# Crystals of space group I-4m2: formation energy and minimum direct gap

Below are calculated formation energy and minimum direct gap for 10 crystals of space group I-4m2. Method: PBE, program: Quantum ESPRESSO 7.5. The mean atomic mass is simply taken from each formula and isn't part of the calculated results.

| crystal | mean atomic mass (u) | formation energy (eV/atom) | minimum direct gap (eV) |
|---|---|---|---|
| YTaO4 | 55.6 | -3.209 | 3.1 |
| ScTaO4 | 48.3 | -3.186 | 3.1 |
| LaTaO4 | 64.0 | -3.120 | 3.1 |
| ZrSi2GeO8 | 29.0 | -2.425 | 1.3 |
| YSc2AlN4 | 32.7 | -1.485 | 0.5 |
| Ga3AsP2 | 57.7 | -0.393 | 1.1 |
| HgPb4S5 | 119.0 | -0.316 | 1.0 |
| Ga2TlP3 | 72.8 | -0.184 | 0.3 |
| SiGe4 | 63.7 | 0.015 | 0.2 |
| Si4Ge5Sn | 59.4 | 0.062 | 0.3 |

Splitting the table: 3 crystals contain tantalum, and their mean minimum direct gap is 3.1 eV, against 0.7 eV for the remaining ones. There is a rough inverse trend. A larger minimum direct gap usually comes with a lower formation energy. Compare Ga3AsP2 and YSc2AlN4: Ga3AsP2 has a minimum direct gap of 1.1 eV and YSc2AlN4 one of 0.5 eV, so Ga3AsP2 has the larger minimum direct gap. Its formation energy is higher, though: -0.393 eV/atom for Ga3AsP2, -1.485 eV/atom for YSc2AlN4.